Below are 7 crystals that contain aluminium. Their volume per atom, density of states near the Fermi level and density come from PBE calculations run in GPAW.

```
crystal             volume per atom (Å³)  DOS within 0.2 eV of the Fermi level (states/eV per atom)  density (g/cm³)
SrAl2PbO6 (P4/mmm)                11.196                                                       0.68            6.597
AlNi (Amm2)                       12.470                                                       0.50            5.704
AlGaMo6 (Pm-3)                    15.305                                                       0.47            9.119
AlAg (C2/m)                       16.971                                                       0.37            6.597
Sc4AlInOs2 (Pmmm)                 18.793                                                       0.33            7.754
Al2Cu (P-3m1)                     14.810                                                       0.25            4.392
SrAlP (P4/nmm)                    27.255                                                       0.21            2.957
```

As a tendency, the crystals with the larger volumes per atom are those with the lower densities of states near the Fermi level, with some exceptions. AlAg and Al2Cu go the other way. Although the volume per atom of AlAg is larger (16.971 Å³ versus 14.810 Å³), its density of states near the Fermi level of 0.37 states/eV per atom is higher than the 0.25 states/eV per atom found for Al2Cu.